## Crystals of two elements and their calculated density of states near the Fermi level and Fermi velocity

We used CP2K 2026.2 with LDA to calculate the density of states near the Fermi level and Fermi velocity of 9 crystals of two elements, and the table summarizes what came out. All structures were relaxed with PBE before these calculations.

\begin{tabular}{lrr}
\hline
crystal & DOS within 0.2 eV of the Fermi level (states/eV per atom) & mean Fermi velocity (×10⁵ m/s) \\
\hline
CaSi2 (CdI2 type) & 0.18 & 6.52 \\
TiC (rock salt) & 0.15 & 5.57 \\
NiAs (NiAs type) & 0.61 & 5.17 \\
MoN (I4/mmm) & 0.47 & 4.76 \\
Fe2Co (Fmmm) & 0.63 & 4.18 \\
CrSe (zinc blende) & 0.70 & 4.14 \\
LaHg (CsCl type) & 1.41 & 3.34 \\
AlFe (CsCl type) & 1.12 & 2.98 \\
FeO (NiAs type) & 0.53 & 1.61 \\
\hline
\end{tabular}

LaHg stands out with the highest density of states near the Fermi level, 1.41 states/eV per atom, whereas the lowest value, 0.15 states/eV per atom, is found for TiC. There is a general tendency for the density of states near the Fermi level to be lower where the Fermi velocity is higher. CrSe and FeO go against this tendency: with a Fermi velocity of 4.14 ×10⁵ m/s, CrSe exceeds FeO (1.61 ×10⁵ m/s) in this respect, yet its density of states near the Fermi level, 0.70 states/eV per atom, is higher than that of FeO, 0.53 states/eV per atom.